Calculations with PBEsol in GPAW were performed for 14 films with (100) faces, and the resulting surface energy and work function are collected in the table below.

```
crystal	crystal structure	film	surface energy (J/m²)	work function (eV)
BaSrSi4(100)	I-4m2	6.7 Å	0.880	3.27
Al4CuAu(100)	I422	9.2 Å	1.291	4.21
Ti8CN3(100)	Cmmm	10.4 Å	2.636	3.51
CuAu(100)	Pmmn	8.4 Å	1.494	4.83
FeMoSi2(100)	P2_1	9.3 Å	2.963	3.94
TaMoC2(100)	Imm2	5.9 Å	3.209	4.15
ZrAl3(100)	I4/mmm	4.0 Å	1.873	4.02
PtIrSiGe(100)	Pmn2_1	7.2 Å	1.935	4.89
InNi2Sb(100)	Pmn2_1	3.8 Å	1.112	4.34
SnP(100)	I4mm	9.5 Å	0.801	4.91
BaCoNiAs2(100)	I-4m2	4.0 Å	0.918	4.33
ZrHfSiGe(100)	Pmn2_1	7.6 Å	1.900	3.62
LiIr3(100)	Imm2	6.7 Å	2.902	4.48
ZrAg(100)	P4/nmm	8.6 Å	1.852	3.53
```

The surface energy and the work function do not appear to be related in any clear way here. A similar surface energy does not imply a similar work function: PtIrSiGe(100) and ZrHfSiGe(100), at 1.935 J/m² and 1.900 J/m², have a work function of 4.89 eV and 3.62 eV respectively.